The 10 sheets that contain selenium in the table below were treated with PET-OMat-S+D3(BJ) in UPET, and their calculated mean nearest-neighbour distance and energy above the bulk are listed.

```
crystal,form,mean nearest-neighbour distance (Å),energy above the bulk (J/m²)
WMoSe4,4 layers,2.53,0.57
HfSn2Se6,single layer,2.70,0.36
ZrSe2,4 layers,2.69,0.48
Ga4TeSe2S,2 layers,2.46,0.33
Ga2In2Se3S,single layer,2.53,0.30
In2SeS,2 layers,2.60,0.32
ZrSnSe2S2,3 layers,2.60,0.39
ZrHf2Se6,2 layers,2.67,0.45
SbSe2,4 layers,2.55,0.53
ZrHf3Se8,2 layers,2.67,0.45
```

We find no evident correlation between the mean nearest-neighbour distance and the energy above the bulk across these crystals.